Using GPAW 26.7.0 at the HSE06@PBE level, the band gaps were worked out for 9 crystals of 5 elements, as the table shows. The calculations started from structures that had already been relaxed with PBE. The mean atomic mass in the table was not a result of the calculations. It followed directly from the chemical formula.

| crystal | structure | band gap (eV) | mean atomic mass (u) |
|---|---|---|---|
| MgZnCdHgTe4 | I-4 | 1.40 | 114 |
| ZnCd2TeSeS | Pmm2 | 1.18 | 88 |
| Al2Ga3Sb3AsP | Cm | 0.80 | 73 |
| Mg2Cd2P2BrCl | C2 | 2.39 | 56 |
| Al3GaInAs3P2 | Cm | 2.07 | 55 |
| BaCaLuAsO6 | P4_2/mmc | 4.87 | 52 |
| BaSrPb2S4O16 | Pm | 5.82 | 43 |
| BaLi2MgP2O8 | P-3 | 7.52 | 26 |
| Li8H6BrClO6 | Pm | 6.26 | 12 |

Broadly, the crystals with the larger band gaps were those with the lower mean atomic masses. The tendency did not hold for MgZnCdHgTe4 and Al2Ga3Sb3AsP. Although MgZnCdHgTe4 had the larger band gap, 1.40 eV against 0.80 eV, its mean atomic mass was higher (114 u against 73 u). For the 4 crystals that contain oxygen, the average band gap was 6.12 eV. The remaining crystals averaged 1.57 eV. The largest band gap belonged to BaLi2MgP2O8 (7.52 eV), the smallest to Al2Ga3Sb3AsP (0.80 eV).